# Results for films that contain oxygen: minimum direct gap, electron affinity and ionisation energy

The table below lists the minimum direct gap, electron affinity and ionisation energy of 16 films that contain oxygen, all of which were calculated with RPBE in SIESTA 5.4.2. Before these calculations, the crystal structures had been relaxed with PBE.

\begin{tabular}{lrrrrr}
\hline
crystal & crystal structure & film & minimum direct gap (eV) & electron affinity (eV) & ionisation energy (eV) \\
\hline
MoPbO4(001) & I4\_1/a & 6.2 Å & 3.201 & 3.9 & 6.95 \\
LiGeBO4(100) & I-4 & 4.6 Å & 3.854 & 2.9 & 6.75 \\
ScTaO4(001) & P2/c & 10.3 Å & 3.307 & 3.1 & 6.41 \\
ZrO2(100) & Pca2\_1 & 13.3 Å & 3.640 & 3.3 & 6.90 \\
Sc2TiSiO7(010) & Cm & 4.4 Å & 3.119 & 1.9 & 4.95 \\
NbVO5(010) & Cm & 3.7 Å & 2.284 & 4.4 & 6.60 \\
Ge2N2O(010) & Cmc2\_1 & 8.8 Å & 1.637 & 4.7 & 6.37 \\
SiO2(100) & C222\_1 & 13.1 Å & 1.451 & 5.0 & 6.41 \\
YAlO3(11-20) & R-3c & 5.3 Å & 4.133 & 1.9 & 5.98 \\
YTaO4(100) & P2\_1 & 10.3 Å & 3.086 & 3.3 & 6.39 \\
SiGeN2O(010) & Cm & 4.5 Å & 0.731 & 5.4 & 6.06 \\
MgTi2O5(001) & Cmcm & 5.1 Å & 3.041 & 2.9 & 5.59 \\
Ag2CO3(001) & P2\_1/m & 10.0 Å & 1.254 & 4.6 & 5.83 \\
LaGaO3(11-20) & R-3c & 8.4 Å & 2.728 & 3.1 & 5.81 \\
SnSiO4(100) & P-42\_1m & 6.8 Å & 1.902 & 5.5 & 7.41 \\
ScAlO3(001) & C2/m & 6.4 Å & 3.967 & 2.1 & 6.02 \\
\hline
\end{tabular}

Of all the entries, YAlO3(11-20) shows the largest minimum direct gap, namely 4.133 eV, and SiGeN2O(010) the smallest, namely 0.731 eV. There is a general tendency for the electron affinity to be smaller where the minimum direct gap is larger, even if not every crystal follows it.

This tendency does not hold everywhere. ZrO2(100) has a larger minimum direct gap than MgTi2O5(001) (3.640 eV against 3.041 eV), yet its electron affinity of 3.3 eV is larger than the 2.9 eV of MgTi2O5(001). Another pair that departs from the tendency is MoPbO4(001) and LaGaO3(11-20). Although the minimum direct gap of MoPbO4(001) is larger, at 3.201 eV compared with 2.728 eV, its electron affinity is larger, with 3.9 eV against 3.1 eV for LaGaO3(11-20). On average, the minimum direct gap is 1.801 eV among the 4 crystals that contain silicon, compared with 3.011 eV among the rest of the table.